Surface energy and mean nearest-neighbour distance for a set of films with (11-20) faces that contain sulfur

This table collects calculated surface energy and mean nearest-neighbour distance for 10 films with (11-20) faces that contain sulfur. The calculations were carried out in MACE with MACE-MPA-0.

```
crystal            crystal structure   film  surface energy (J/m²)  mean nearest-neighbour distance (Å)
KCrS2(11-20)                    R-3m  3.6 Å                    0.3                               2.5064
CdS(11-20)                  wurtzite  4.2 Å                    0.2                               2.4933
ScCuS2(11-20)                   P3m1  5.6 Å                    0.7                               2.3240
TaSnS2(11-20)               P6_3/mmc  4.9 Å                    1.1                               2.5096
Pb3Se2S(11-20)                 P-3m1  6.4 Å                    0.4                               2.9302
MgZn3Se2S2(11-20)               P3m1  8.0 Å                    0.3                               2.3735
CdZnS2(11-20)                    R3m  3.9 Å                    0.2                               2.3374
Mg2SeS(11-20)                    R3m  8.3 Å                    0.5                               2.4530
Sc3S2(11-20)                    R-3m  5.3 Å                    1.0                               2.4875
Nb4CS2N(11-20)                 P-3m1  8.3 Å                    1.4                               2.2206
```

No clear trend links the mean nearest-neighbour distance to the surface energy in this set of results.